Here are 9 crystals that contain boron. We calculated their formation energy and volume per atom with LDA, using CP2K. Don't count the mean atomic mass as a result. It comes from the formula alone.

```
crystal          mean atomic mass (u)  formation energy (eV/atom)  volume per atom (Å³)
BSb (P6_3/mmc)                     66                       0.889                22.425
AlB3P4 (Imm2)                      23                       0.230                16.898
GaBSbN (P3m1)                      54                      -0.065                15.788
Ti5NiSiPbB (Pm)                    60                      -0.460                14.346
B6SbN5 (P-62m)                     21                      -0.563                10.513
AlInBN3 (P3m1)                     32                      -0.684                10.268
AlGa2BN4 (R3m)                     29                      -0.990                 9.598
ScAlB2N4 (P3m1)                    19                      -1.191                 8.745
BNO4 (I-4)                         15                      -1.134                 7.779
```

Put the volume per atom next to the formation energy. Mostly, when one goes up, so does the other. The trend isn't perfect. Compare ScAlB2N4 with BNO4. Volume per atom: 8.745 Å³ and 7.779 Å³. Formation energy: -1.191 eV/atom and -1.134 eV/atom. So ScAlB2N4 has the larger volume per atom, but its formation energy is lower.